Calculated with PBEsol in the unnamed plane-wave code, the mean nearest-neighbour distance and work function of 13 films that contain ruthenium are collected in the table below.

```
crystal          crystal structure                     film  mean nearest-neighbour distance (Å)  work function (eV)
PdRu3(111)              Cu3Au type                    4.4 Å                                2.550                5.26
RuB2(100)                     Pmmn                    5.7 Å                                1.850                5.17
CoRu(001)                        –  12 Å, Ru at the surface                                2.390                5.15
CaRu2O6(11-20)               P-31m                    7.8 Å                                1.900                5.05
Co2Ni2PtRu(001)                  –  10 Å, Ru at the surface                                2.488                5.00
BaRu2O6(11-20)               P-31m                   10.6 Å                                1.948                4.99
NiRu(110)                   P4/mmm                    5.4 Å                                2.502                4.96
Cu2Ru3(111)                      –  11 Å, Cu at the surface                                2.617                4.83
Al2RhRu(110)                     –  10 Å, Al at the surface                                2.548                4.82
RuTeSe(010)                 Pmn2_1                   12.3 Å                                2.467                4.68
RuW(11-20)                    R-3m                    6.9 Å                                2.603                4.34
Al2In7Ru3(100)                   –  10 Å, Al at the surface                                2.589                4.34
In3Ru(100)                       –  10 Å, In at the surface                                2.656                4.12
```

- The largest mean nearest-neighbour distance in the table belongs to In3Ru(100) (2.656 Å), the smallest to RuB2(100) (1.850 Å).
- As a general tendency, a larger mean nearest-neighbour distance goes with a smaller work function in this table.
- Compare PdRu3(111) with BaRu2O6(11-20). The mean nearest-neighbour distance of PdRu3(111) is larger (2.550 Å against 1.948 Å), yet its work function (5.26 eV) is larger than that of BaRu2O6(11-20) (4.99 eV).